The table below covers 10 crystals of space group Amm2. Its columns give the formation energy and volume per atom. None of these values was measured. They come from LDA calculations in the unnamed code. Unlike the other columns, the mean atomic mass depends only on the formula.

\begin{tabular}{lrrr}
\hline
crystal & formation energy (eV/atom) & mean atomic mass (u) & volume per atom (Å³) \\
\hline
Ba2GeSn5 & -0.5186 & 117.6 & 28.57 \\
Ba2Ge5Sn & -0.4426 & 94.6 & 25.11 \\
TaNb2PbO6 & -2.2727 & 67.0 & 12.38 \\
Mo6BC3 & 0.0573 & 62.3 & 10.73 \\
TiAl4W & -0.2297 & 56.6 & 14.78 \\
TiNbAl4 & -0.4110 & 41.5 & 15.31 \\
Fe3OsB8 & -0.3330 & 37.0 & 7.75 \\
CaMgCo4O8 & -1.7966 & 30.6 & 8.60 \\
YFe2CoH6 & -0.2302 & 26.6 & 6.97 \\
GaAl3N4 & -1.4206 & 25.8 & 10.87 \\
\hline
\end{tabular}

In most cases a larger volume per atom goes with a higher mean atomic mass. GaAl3N4 and Fe3OsB8 break the pattern. GaAl3N4 has the larger volume per atom, at 10.87 Å³ against 7.75 Å³. Its mean atomic mass, 25.8 u, is lower than the 37.0 u of Fe3OsB8. Compare TiNbAl4 with TaNb2PbO6 as well. For TiNbAl4, the volume per atom is larger: 15.31 Å³ against 12.38 Å³. The mean atomic mass of TiNbAl4 is lower all the same, with 41.5 u against 67.0 u. The volume per atom spans a range from 6.97 Å³ for YFe2CoH6 to 28.57 Å³ for Ba2GeSn5. Measured volumes are usually a bit larger than those from LDA. So the densities here are likely slightly too high.